## Band gap and net spin moment per atom in crystals that contain potassium

The table below lists 7 crystals that contain potassium. For each crystal it gives the band gap and net spin moment per atom. All values were calculated with HSE06 in VASP 6.6.1. Keep in mind how the structures were prepared. They were relaxed earlier with PBE.

```
crystal    structure  band gap (eV)  net moment per atom (μB)
K2MgCrF6      I4/mmm          4.415                     0.400
K2ReI4Cl2     I4/mmm          1.964                     0.334
K2OsBrCl5       I4mm          0.000                     0.222
K2OsH5Br        I4mm          1.725                     0.222
K2ReI3Cl3       Fmm2          2.180                     0.334
K2OsBrF5        I4mm          0.000                     0.222
KFeTe2          C2/c          1.216                     0.000
```

Now split the table into two groups. 3 crystals contain bromine. Their mean band gap is 0.575 eV. The remaining crystals have a mean band gap of 2.444 eV. There is a tendency in the table. Crystals with a larger net spin moment per atom generally show a larger band gap. It holds for most crystals, but not necessarily for all. The trend has exceptions, and K2OsBrCl5 and KFeTe2 are one example. K2OsBrCl5 has a larger net spin moment per atom than KFeTe2 (0.222 μB versus 0.000 μB). Still, the band gap of K2OsBrCl5 is smaller (0.000 eV versus 1.216 eV).